## Computed density and volume per atom of crystals of space group Cm

For 11 crystals of space group Cm, the table gives the density and volume per atom as calculated with PBE. The calculations were run in the unnamed code. Unlike the other columns, the mean atomic mass was not calculated but taken from the formula.

```
crystal	density (g/cm³)	mean atomic mass (u)	volume per atom (Å³)
C	3.5	12.0	5.7
Al2BN3	3.0	17.8	9.7
MgZn7O8	5.1	38.1	12.3
Al8N5	2.8	22.0	12.9
H	0.1	1.0	15.7
SrO	4.9	51.8	17.6
GeSn3O4	5.6	61.6	18.2
Mg13Cu3	2.6	31.7	20.0
Zn2Be5Cd2HgTe10	5.6	93.9	27.6
TaCl3F	3.4	61.3	30.2
Ge2Sb2Te5	5.9	114.1	31.9
```

The density ranges from 0.1 g/cm³ for H to 5.9 g/cm³ for Ge2Sb2Te5. Crystals with a higher mean atomic mass mostly have a higher density as well. Mg13Cu3 and C go against this. The mean atomic mass of Mg13Cu3 is higher (31.7 u against 12.0 u), but its density is lower than that of C (2.6 g/cm³ against 3.5 g/cm³). Mg13Cu3 is the less dense of the two even though its atoms are heavier, because they take up more room: a volume per atom of 20.0 Å³ against 5.7 Å³ for C. On average, the density is 5.2 g/cm³ for the 3 crystals that contain oxygen and 3.4 g/cm³ for the remaining ones.